## Calculated minimum optical phonon frequency, density of states near the Fermi level and volume per atom for crystals that contain vanadium

This memo covers 9 crystals that contain vanadium. For each, minimum optical phonon frequency, density of states near the Fermi level and volume per atom were calculated with PBEsol, using Quantum ESPRESSO.

```
crystal,structure,min. optical phonon at Γ (cm⁻¹),DOS within 0.2 eV of the Fermi level (states/eV per atom),volume per atom (Å³)
V3Si,Pm-3n,95.7,1.506,12.558
VRh,P4/mmm,178.3,1.075,13.189
TiVWC,P6_3mc,-82.1,1.072,12.814
VMoC2,P-3m1,200.4,0.717,9.680
VGa2,P6/mmm,77.4,0.700,14.092
ZrVC2,R3m,139.5,0.608,13.449
V2RuW,Heusler,206.6,0.547,13.595
VMoN2,P-3m1,234.1,0.464,9.093
VSiGe,I4mm,220.0,0.414,13.366
```

The density of states near the Fermi level of V3Si is the highest in the set (1.506 states/eV per atom). The density of states near the Fermi level of VSiGe is the lowest (0.414 states/eV per atom). Crystals with a higher density of states near the Fermi level mostly have a lower minimum optical phonon frequency. VRh and VGa2 go against this. VRh has the higher density of states near the Fermi level (1.075 states/eV per atom against 0.700 states/eV per atom), yet its minimum optical phonon frequency is higher: 178.3 cm⁻¹ against 77.4 cm⁻¹. A similar density of states near the Fermi level does not mean a similar minimum optical phonon frequency. VRh and TiVWC show 1.075 states/eV per atom and 1.072 states/eV per atom, but 178.3 cm⁻¹ and -82.1 cm⁻¹. A negative entry in this table marks an imaginary frequency. Such a mode means the structure is unstable as given.